## Calculated values of band gaps: crystals that contain silicon

Listed here are 10 crystals that contain silicon together with their band gaps, as calculated in the unnamed code at the r2SCAN+rVV10 level. The mean atomic mass column is derived from the formula, not from the calculations.

| crystal | mean atomic mass (u) | band gap (eV) |
|---|---|---|
| Fe11Si5 (Pm-3m) | 47 | 0.0 |
| SiO2 (CdI2 type) | 20 | 7.2 |
| Si3Mo5 (I4/mcm) | 71 | 0.0 |
| SiSe2 (Ibam) | 62 | 2.0 |
| Al2SiO5 (Pnnm) | 20 | 5.5 |
| Ta2Si (I4/mcm) | 130 | 0.0 |
| SiO2 (P4_12_12) | 20 | 6.3 |
| SiO2 (C2/c) | 20 | 6.5 |
| SiF4 (I-43m) | 21 | 8.8 |
| SiO2 (Ama2) | 20 | 6.4 |

The mean atomic mass and the band gap tend to move in opposite directions across the table. SiF4 does not follow this pattern: its band gap is larger than that of Al2SiO5 (8.8 eV against 5.5 eV), yet its mean atomic mass is higher (21 u against 20 u).